This table holds calculated electron affinity, band gap and ionisation energy for 13 films that contain oxygen. The method was PBE0, run in the unnamed code. Before these calculations, each crystal structure had been relaxed with PBE.

```
crystal          crystal structure    film  electron affinity (eV)  band gap (eV)  ionisation energy (eV)
MgCoO2(100)                 Pmn2_1   6.6 Å                    2.28            3.7                     6.0
FeSiO3(001)                   C2/c   5.0 Å                    3.93            2.6                     6.5
MgAlInO4(11-20)                R3m   6.6 Å                    3.21            4.0                     7.2
ZnCd3O4(010)                  C2/m   4.9 Å                    4.17            1.7                     5.8
ScAl2InO6(010)              P2_1/c  10.3 Å                    3.56            4.0                     7.5
V2Cd2O7(110)                  C2/m  11.1 Å                    3.75            4.9                     8.7
Mg2CdO3(10-10)               P-3m1  10.8 Å                    3.08            1.4                     4.5
Sr2TiSnO6(100)                I4/m  11.3 Å                    2.74            4.9                     7.6
SrCaTi2O6(100)               I-42m  10.9 Å                    2.75            4.9                     7.6
MgGeO3(001)                   C2/m  22.9 Å                    4.00            3.8                     7.8
ScPO4(100)                     I-4   5.7 Å                    2.02            7.3                     9.4
MgTiO3(11-20)                  R-3  10.2 Å                    3.02            5.3                     8.3
ZrTi3O8(010)                  Cmmm  10.0 Å                    4.82            3.8                     8.6
```

ScPO4(100) has the largest band gap in the table, at 7.3 eV. Mg2CdO3(10-10) has the smallest band gap, at 1.4 eV. On the whole, a crystal with a larger band gap also has a higher ionisation energy. This is a tendency, not a law. Sr2TiSnO6(100) and ZrTi3O8(010) break the pattern. With 4.9 eV against 3.8 eV, Sr2TiSnO6(100) has the larger band gap. Its ionisation energy of 7.6 eV is lower than the 8.6 eV of ZrTi3O8(010). MgAlInO4(11-20) and MgGeO3(001) also break the pattern. MgAlInO4(11-20) has the larger band gap, at 4.0 eV against 3.8 eV. Yet its ionisation energy is lower: 7.2 eV against 7.8 eV. 3 crystals in the table contain cadmium. Their mean band gap is 2.7 eV. The rest average 4.4 eV.